Table of volumes per atom for crystals of three elements

Calculations with HISS in the unnamed code gave the volumes per atom of 16 crystals of three elements, which the table reports. The calculations do not determine the mean atomic mass, which the formula gives.

```
crystal,volume per atom (Å³),mean atomic mass (u)
MgHgTe2 (P-4m2),34.1,120
InCuTe2 (I-42d),30.2,108
Zn2HgTe3 (I2_12_12_1),27.4,119
ZnCd3Se4 (P3m1),27.0,90
Sn2Pb3S5 (R-3m),25.6,102
CdSiAs2 (I-42d),23.6,73
Lu2BiN (P4/nmm),21.9,143
LaAgO2 (R-3m),19.4,70
Ti3Zn2W (P4/mmm),15.6,76
Mo3As2P (P-62c),15.0,78
Ta2Pd5Ir5 (P2/c),14.7,155
PdPtSi2 (Pmn2_1),14.6,89
V12Al3Sn (Fm-3),13.8,51
La2NiO4 (I4/mmm),13.3,57
SrRu2O6 (P-31m),13.3,43
NiCuO2 (I4_122),10.1,39
```

Of all entries, MgHgTe2 has the largest volume per atom (34.1 Å³) and NiCuO2 the smallest volume per atom (10.1 Å³). Ordering the crystals by mean atomic mass shows that the volume per atom is generally larger where the mean atomic mass is higher. Compared with ZnCd3Se4, Ta2Pd5Ir5 has a higher mean atomic mass (155 u against 90 u) but a volume per atom that is smaller (14.7 Å³ against 27.0 Å³). This pair runs against the tendency. The comparison of PdPtSi2 with LaAgO2 gives a further exception. Although the mean atomic mass of PdPtSi2 is higher (89 u against 70 u), its volume per atom is smaller than that of LaAgO2 (14.6 Å³ against 19.4 Å³). A mean volume per atom of 30.6 Å³ is found for the 3 crystals that contain tellurium, compared with 17.5 Å³ for the rest. ZnCd3Se4 and PdPtSi2 have nearly the same mean atomic mass (90 u and 89 u) but clearly different volumes per atom (27.0 Å³ and 14.6 Å³).